For 16 crystals of space group R3m, the density and mean nearest-neighbour distance were calculated with PET-OMat-S in UPET 0.3.1 and are given below.

```
crystal,density (g/cm³),mean nearest-neighbour distance (Å)
Sc3HfIr8,15.2,2.7561
CrCd2NiPt2,10.1,2.6509
Hf2Ti2N3,9.7,2.1744
TaMoSiC,9.6,2.2804
HfTiPb2O6,9.0,2.0732
Nb2GaC,7.6,2.3580
SnPbBiSb,7.4,3.0888
CdTe,5.5,2.8690
LaY,5.4,3.6039
ZnPbS2,5.2,2.4892
Zn4CdSe5,5.1,2.4985
Al2In3As2P3,4.2,2.5039
Si5Ge2Sn3,4.2,2.4856
Al4InSb2As3,4.2,2.5635
MgScGaO4,4.1,1.9925
Mg4CdTe5,4.0,2.8244
```

- The highest density belongs to Sc3HfIr8 and the lowest density to Mg4CdTe5.
- Sorting by mean nearest-neighbour distance leaves the density without a recognizable pattern.
- The 3 crystals that contain hafnium have a mean density of 11.3 g/cm³. For the others, the mean is 5.9 g/cm³.